### Results for films that contain silicon: mean nearest-neighbour distance and surface energy

PET-OMAD-S+D3(BJ) calculations in UPET give the mean nearest-neighbour distance and surface energy shown below for 11 films that contain silicon.

| crystal | crystal structure | film | mean nearest-neighbour distance (Å) | surface energy (J/m²) |
|---|---|---|---|---|
| SnSiO4(010) | Cmmm | 6.4 Å | 1.84 | 1.44 |
| CrSi2(0001) | P6_422 | 12.6 Å | 2.38 | 2.78 |
| Ru2SiGe(100) | P2_1 | 9.5 Å | 2.43 | 2.85 |
| Sr2Ca2SiGe(100) | Pmn2_1 | 7.4 Å | 2.93 | 1.02 |
| TiSiO4(110) | Imm2 | 14.6 Å | 1.66 | 1.34 |
| ZnSiN2(11-20) | R3m | 9.2 Å | 1.76 | 1.59 |
| HfSiC2(11-20) | P3m1 | 5.0 Å | 1.94 | 2.21 |
| TiSiC2(11-20) | P3m1 | 4.8 Å | 1.88 | 2.64 |
| TiSi3C4(11-20) | P3m1 | 6.3 Å | 1.83 | 2.80 |
| Si3N4(0001) | P6_3/m | 5.9 Å | 1.66 | 3.12 |
| ZrSiO4(001) | I4_1/a | 10.6 Å | 1.73 | 1.48 |

With almost equal surface energies of 2.85 J/m² and 2.80 J/m², Ru2SiGe(100) and TiSi3C4(11-20) still differ clearly in mean nearest-neighbour distance: 2.43 Å against 1.83 Å. In this set, the mean nearest-neighbour distance does not follow the surface energy in any clear way.